**Data set of mean nearest-neighbour distance, longitudinal speed of sound and shear modulus for crystals of space group Imm2 that contain arsenic**

Here you will find calculated values of the mean nearest-neighbour distance, longitudinal speed of sound and shear modulus for 10 crystals of space group Imm2 that contain arsenic. The calculations were done with SevenNet-0 in SevenNet 0.13.0. Whether each of these crystals can be made is not something these calculations can show. Some exist only on paper.

```
crystal,mean nearest-neighbour distance (Å),longitudinal speed of sound (km/s),shear modulus (GPa)
GaIn4Sb4As,2.745,3.2,13
GaIn4As5,2.606,3.6,18
In3As2P,2.609,3.8,20
Al2In3As5,2.547,4.1,22
AlGa2SbAs2,2.525,4.1,21
In5AsP4,2.580,4.4,27
Al4BSb2As3,2.372,5.1,29
Al4BSbAs4,2.337,5.2,30
As3N5,1.850,5.3,54
Al4BAs5,2.331,5.5,33
```

Of all crystals in the table, As3N5 has the highest shear modulus (54 GPa) and GaIn4Sb4As the lowest (13 GPa). As a general tendency, the shear modulus is higher where the longitudinal speed of sound is higher. Not every pair follows the trend. Al4BAs5, whose longitudinal speed of sound is higher than that of As3N5 (5.5 km/s versus 5.3 km/s), has a shear modulus of 33 GPa, which is lower than the 54 GPa found for As3N5.